Results for point defects in crystals that contain aluminium: defect formation energy and gap between filled and empty levels

This table lists the defect formation energy and gap between filled and empty levels of 8 point defects in crystals that contain aluminium, calculated with PBE in GPAW 26.7.0.

\begin{tabular}{lrrrr}
\hline
crystal & crystal structure & defect & defect formation energy (eV) & gap between filled and empty levels (eV) \\
\hline
AlInO3 & R3c & Al-on-In antisite, cell of 40 atoms & -3.0 & 2.46 \\
Sc2Al3In3N8 & Cmm2 & In-on-Al antisite (site 1 of 2), cell of 32 atoms & 2.7 & 1.55 \\
Al3Ga2Sb2As3 & Cm & Al-on-Ga antisite (next to 4 As), cell of 30 atoms & -0.3 & 0.42 \\
AlGaIn2As4 & Pmm2 & In-on-Al antisite, cell of 32 atoms & 0.5 & 0.05 \\
Al2GaSb3 & P3m1 & Sb vacancy (next to 4 Al), cell of 23 atoms & 3.3 & 0.00 \\
AlGa4As5 & R3m & Ga vacancy (site 1 of 4), cell of 29 atoms & 3.2 & 0.00 \\
AlSb & zinc blende & Al vacancy, cell of 31 atoms & 2.4 & 0.00 \\
InAlN2 & P3m1 & Cu interstitial, cell of 37 atoms & 3.9 & 0.00 \\
\hline
\end{tabular}

- The mean gap between filled and empty levels is 1.01 eV across the 4 crystals that contain indium, compared with 0.10 eV across the others.
- Crystals with a higher defect formation energy tend to have a smaller gap between filled and empty levels.
- Compare the In-on-Al antisite in Sc2Al3In3N8 with the In-on-Al antisite in AlGaIn2As4. Although the defect formation energy of the In-on-Al antisite in Sc2Al3In3N8 is higher (2.7 eV against 0.5 eV), its gap between filled and empty levels is larger, at 1.55 eV against 0.05 eV.

All defects here are neutral. Their energies refer to atoms exchanged with the pure elements.